Calculated Fermi velocity, maximum zone-centre phonon frequency without LO shift and density of states near the Fermi level of crystals of the CsCl type

Listed below are the Fermi velocity, maximum zone-centre phonon frequency without LO shift and density of states near the Fermi level of 7 crystals of the CsCl type. None of the values is taken from experiment: each was calculated with SCAN, with VASP 6.6.1 used for the runs.

```
crystal	mean Fermi velocity (×10⁵ m/s)	max. phonon at Γ, no LO shift (cm⁻¹)	DOS within 0.2 eV of the Fermi level (states/eV per atom)
SrCd	6.29	76.38	0.69
SrTl	8.67	83.02	0.53
SrHg	6.86	94.56	0.63
BaCd	6.34	98.55	0.72
TaNb	5.88	188.07	1.37
IrSi	3.53	217.74	1.06
NbV	4.27	255.43	1.75
```

The density of states near the Fermi level and the maximum zone-centre phonon frequency without LO shift are seen to rise together in most cases, so that crystals with a higher density of states near the Fermi level tend to show a higher maximum zone-centre phonon frequency without LO shift. The trend does not hold for SrCd and SrTl: although SrCd has the higher density of states near the Fermi level of the two (0.69 states/eV per atom against 0.53 states/eV per atom), its maximum zone-centre phonon frequency without LO shift of 76.38 cm⁻¹ is lower than the 83.02 cm⁻¹ of SrTl. The maximum zone-centre phonon frequency without LO shift ranges from 76.38 cm⁻¹ for SrCd to 255.43 cm⁻¹ for NbV.